Computed effective electron mass and minimum optical phonon frequency of crystals that contain aluminium

The table below lists the effective electron mass and minimum optical phonon frequency of 10 crystals that contain aluminium, calculated with r2SCAN in the unnamed plane-wave code.

```
crystal            electron mass (mₑ)  min. optical phonon at Γ (cm⁻¹)
Al3InO6 (R3)                     0.39                           182.52
Ba2TaAlO6 (Fm-3m)                0.93                           140.56
LiAlS2 (I-42d)                   0.43                           139.27
Al3InO6 (R-3)                    0.39                           131.89
ScAl2GaO6 (P-3m1)                0.46                           118.39
Al4P3N (R3m)                     0.23                            89.25
AlGaCdSe4 (I-4)                  0.19                            64.78
AlGaCu2Te4 (I-4)                 0.23                            60.60
NaAlTe2 (I-42d)                  0.23                            40.31
Al2GaIn2As5 (R3m)                0.07                            37.10
```

On the whole, the effective electron mass follows the minimum optical phonon frequency. Where the minimum optical phonon frequency is higher, the effective electron mass is usually larger too. Among the crystals that break the pattern are Al3InO6 (R3) and ScAl2GaO6, where a higher minimum optical phonon frequency for Al3InO6 (R3) (182.52 cm⁻¹ against 118.39 cm⁻¹) goes with a smaller effective electron mass (0.39 mₑ against 0.46 mₑ).